This table covers work function and surface energy for 9 films that contain iridium. The numbers come from calculations. They were run in VASP with r2SCAN.

| crystal | crystal structure | film | work function (eV) | surface energy (J/m²) |
|---|---|---|---|---|
| NiIrSn4(101) | P4/mmm | 3.6 Å | 4.2 | 0.8 |
| Ba2IrO4(100) | I4/mmm | 10.0 Å | 3.2 | 1.1 |
| NiIrSi4(11-20) | R-3m | 3.9 Å | 4.8 | 1.5 |
| Lu4Zn2CuIr(10-10) | R-3m | 6.9 Å | 3.4 | 1.5 |
| BaIr2B2(101) | I4/mmm | 11.1 Å | 4.3 | 1.5 |
| Ti3In3Ir2(10-10) | P-62m | 6.3 Å | 4.3 | 1.9 |
| IrO2(101) | rutile | 12.9 Å | 5.4 | 2.0 |
| ZrIr2MoSi2(100) | Pmn2_1 | 7.6 Å | 4.6 | 2.7 |
| Ir3W(10-10) | P6_3/mmc | 19.0 Å | 5.1 | 3.2 |

- Among these crystals, IrO2(101) has the largest work function. Ba2IrO4(100) has the smallest one.
- A larger work function mostly goes with a higher surface energy. The link is not strict.
- An exception is NiIrSi4(11-20) compared with Ti3In3Ir2(10-10). Its work function is larger: 4.8 eV versus 4.3 eV. Its surface energy is lower: 1.5 J/m² versus 1.9 J/m².